# Calculated minimum direct gaps for crystals of space group P4/mmm

The table lists minimum direct gaps for 13 crystals of space group P4/mmm, calculated at the HSE06 level with VASP. All crystal structures are those relaxed with PBEsol before the present runs. Values of mean atomic mass come from the chemical formula rather than from the calculations.

```json
[
  {"crystal": "Sc3AlN4", "mean atomic mass (u)": 27, "minimum direct gap (eV)": 1.1},
  {"crystal": "TiAl2PbO6", "mean atomic mass (u)": 41, "minimum direct gap (eV)": 1.9},
  {"crystal": "Zn2SO", "mean atomic mass (u)": 45, "minimum direct gap (eV)": 2.6},
  {"crystal": "Sr2HfPbO6", "mean atomic mass (u)": 66, "minimum direct gap (eV)": 2.7},
  {"crystal": "CaTi2ZnO6", "mean atomic mass (u)": 30, "minimum direct gap (eV)": 2.7},
  {"crystal": "Ca2ScTaO6", "mean atomic mass (u)": 40, "minimum direct gap (eV)": 3.4},
  {"crystal": "KLaTi2O6", "mean atomic mass (u)": 37, "minimum direct gap (eV)": 3.6},
  {"crystal": "Cs2SrV4O12", "mean atomic mass (u)": 39, "minimum direct gap (eV)": 4.2},
  {"crystal": "SrHf2PbO6", "mean atomic mass (u)": 75, "minimum direct gap (eV)": 4.6},
  {"crystal": "CaHf2PbO6", "mean atomic mass (u)": 70, "minimum direct gap (eV)": 4.7},
  {"crystal": "CsRbSr2I6", "mean atomic mass (u)": 116, "minimum direct gap (eV)": 4.8},
  {"crystal": "Ba3ZrHf2O9", "mean atomic mass (u)": 67, "minimum direct gap (eV)": 5.1},
  {"crystal": "CsRbCl2", "mean atomic mass (u)": 72, "minimum direct gap (eV)": 6.4}
]
```

The minimum direct gaps span 1.1 eV (Sc3AlN4) to 6.4 eV (CsRbCl2). A higher mean atomic mass generally goes with a larger minimum direct gap across these crystals. Zn2SO and KLaTi2O6 go against this tendency: Zn2SO has the higher mean atomic mass (45 u against 37 u), yet its minimum direct gap is smaller (2.6 eV against 3.6 eV). Sr2HfPbO6 and Ba3ZrHf2O9 have nearly the same mean atomic mass (66 u and 67 u) but clearly different minimum direct gaps (2.7 eV and 5.1 eV).